Each row is one of 8 films that contain zinc, with its work function and maximum atomic spin moment as calculated with LDA in CP2K. Just so it's clear where the structures come from, they had been relaxed with PBEsol beforehand, not with the method used for these values.

| crystal | crystal structure | film | work function (eV) | max. spin moment of an atom (μB) |
|---|---|---|---|---|
| MnZnSe2(10-10) | P-3m1 | 13.0 Å | 5.083 | 4.538 |
| Mn2ZnS3(001) | Immm | 21.4 Å | 3.906 | 4.521 |
| ZnCrTe2(11-20) | R-3m | 3.9 Å | 4.589 | 4.125 |
| Zn2FeO3(110) | – | 9 Å, Fe at the surface | 4.030 | 3.659 |
| MnZn(110) | CsCl type | 8.3 Å | 4.787 | 3.615 |
| Mn2ZnAl(110) | P4/mmm | 3.8 Å | 4.384 | 3.614 |
| MgMn2ZnGe2(100) | – | 8 Å, Zn at the surface | 4.296 | 3.554 |
| Zn2NiO3(110) | – | 9 Å, Ni at the surface | 5.728 | 1.441 |

As for maximum atomic spin moment and work function, I can't see a clear link between them in these numbers.